Computed surface energy and mean nearest-neighbour distance for films with (0001) faces

For 8 films with (0001) faces we calculated the surface energy and mean nearest-neighbour distance with rigid-ion Morse, using LAMMPS. The results are collected in the table below.

```
crystal	crystal structure	film	surface energy (J/m²)	mean nearest-neighbour distance (Å)
Al2O3(0001)	R-3c	8.7 Å	2.74	1.751
MgSnO3(0001)	R-3	19.0 Å	0.98	2.012
SiO2(0001)	P3_221	7.3 Å	2.56	1.537
ZnSnO3(0001)	R-3	9.4 Å	0.88	1.989
TiZnO3(0001)	R-3	18.4 Å	0.98	1.924
TiNiO3(0001)	R-3	9.2 Å	1.72	1.845
MgSiO3(0001)	R-3	9.2 Å	1.51	1.789
MgTiO3(0001)	R-3	4.7 Å	2.42	1.782
```

At 2.012 Å, the mean nearest-neighbour distance of MgSnO3(0001) is the largest in the set. The smallest value, 1.537 Å, belongs to SiO2(0001). Crystals with a higher surface energy generally have a smaller mean nearest-neighbour distance. This tendency is not without exceptions. Al2O3(0001) has a higher surface energy than SiO2(0001) (2.74 J/m² against 2.56 J/m²), yet its mean nearest-neighbour distance is larger (1.751 Å against 1.537 Å).